## Crystals that contain tellurium: maximum zone-centre phonon frequency without LO shift and volume per atom

We compute the maximum zone-centre phonon frequency without LO shift and volume per atom of 8 crystals that contain tellurium with PBEsol, using GPAW 26.7.0, and collect the results in the table.

| crystal | structure | max. phonon at Γ, no LO shift (cm⁻¹) | volume per atom (Å³) |
|---|---|---|---|
| ScCuTeO | Pmm2 | 439.87 | 17.624 |
| TaCu3Te4 | P-43m | 225.13 | 25.154 |
| Zn3Te2Se | P3m1 | 217.18 | 25.953 |
| BeCd2Te2S | I-4m2 | 460.12 | 26.571 |
| GaIn3Te4 | Cmmm | 131.33 | 27.842 |
| Cd2TeS | P3m1 | 259.62 | 29.024 |
| CdHg2Te3 | P3m1 | 147.24 | 34.327 |
| BaBeTe2 | P3m1 | 431.80 | 35.099 |

BaBeTe2 shows the largest volume per atom in the table (35.099 Å³), while ScCuTeO shows the smallest (17.624 Å³). We find no clear link between the maximum zone-centre phonon frequency without LO shift and the volume per atom in this set. Compare ScCuTeO and BaBeTe2: the maximum zone-centre phonon frequency without LO shift is almost equal (439.87 cm⁻¹, 431.80 cm⁻¹), whereas the volume per atom differs clearly (17.624 Å³, 35.099 Å³).